# Table of maximum atomic spin moment, formation energy and degree of spin polarisation near the Fermi level for crystals of three elements

Below, the maximum atomic spin moment, formation energy and degree of spin polarisation near the Fermi level are listed for 8 crystals of three elements. These values were obtained from calculations with RPBE in VASP.

| crystal | max. spin moment of an atom (μB) | formation energy (eV/atom) | degree of spin polarisation (%) |
|---|---|---|---|
| MnFeB2 (Pmc2_1) | 1.932 | -0.4264 | 55 |
| Fe2Co3Ni3 (P-4m2) | 2.811 | -0.0551 | 60 |
| FeNi2Rh (P3m1) | 2.789 | 0.0306 | 51 |
| Fe2Co3Pt3 (P-4m2) | 3.059 | -0.1563 | 59 |
| CdCu2O3 (P3m1) | 0.508 | -0.4557 | 43 |
| FeNi2Pt (P3m1) | 2.834 | -0.0230 | 69 |
| Fe2Co3Pd3 (P-4m2) | 3.109 | -0.0194 | 63 |
| FeMoB2 (Pmc2_1) | 1.648 | -0.3695 | 37 |

The formation energy ranges from -0.4557 eV/atom for CdCu2O3 to 0.0306 eV/atom for FeNi2Rh. Where the maximum atomic spin moment is larger, the formation energy is mostly higher too. This does not hold for Fe2Co3Pt3 and FeNi2Rh. The maximum atomic spin moment of Fe2Co3Pt3 is larger (3.059 μB against 2.789 μB), but its formation energy is lower, at -0.1563 eV/atom against 0.0306 eV/atom. For the 3 crystals that contain nickel, the mean formation energy is -0.0158 eV/atom. For the remaining ones, it is -0.2855 eV/atom. When one element is exchanged for heavier members of the same group, as in Fe2Co3Ni3 -0.0551 eV/atom, Fe2Co3Pd3 -0.0194 eV/atom, Fe2Co3Pt3 -0.1563 eV/atom, the formation energy does not rise or fall throughout.